### Calculated density of states near the Fermi level and mean nearest-neighbour distance for films with (110) faces

Density of states near the Fermi level and mean nearest-neighbour distance were calculated for 14 films with (110) faces with LDA in the unnamed code and are collected below.

```
crystal          crystal structure                    film  DOS within 0.2 eV of the Fermi level (states/eV per atom)  mean nearest-neighbour distance (Å)
Ba2MnZn3S6(110)                  –  7 Å, Ba at the surface                                                        0.2                               2.4920
Pt2SiGe(110)                Pmc2_1                   9.3 Å                                                        0.3                               2.4217
Au(110)                        fcc                  11.4 Å                                                        0.4                               2.7885
NiPtSi2(110)                Pmc2_1                   8.8 Å                                                        0.4                               2.2782
NiSiAs(110)           half-Heusler                   5.9 Å                                                        0.4                               2.3254
MnZnS2(110)                 P4/mmm                   9.8 Å                                                        0.4                               2.3973
RuSi(110)                CsCl type                   6.1 Å                                                        0.5                               2.4675
Al2CoNi(110)                P4/mmm                  11.9 Å                                                        0.6                               2.3944
FeSi(110)                CsCl type                   9.7 Å                                                        0.6                               2.3116
LaNiSi(110)                 I4_1md                   7.3 Å                                                        0.7                               2.4470
ThS(110)                 rock salt                  10.0 Å                                                        1.0                               2.7804
Fe3CoB2(110)                  Fmm2                   3.5 Å                                                        1.0                               1.9558
Ti2Ag(110)                  I4/mmm                  12.1 Å                                                        1.3                               2.7312
Ti2InAg(110)                  P4mm                   7.0 Å                                                        1.4                               2.7272
```

The largest mean nearest-neighbour distance belongs to Au(110) (2.7885 Å) and the smallest to Fe3CoB2(110) (1.9558 Å). The table gives no clear link between density of states near the Fermi level and mean nearest-neighbour distance.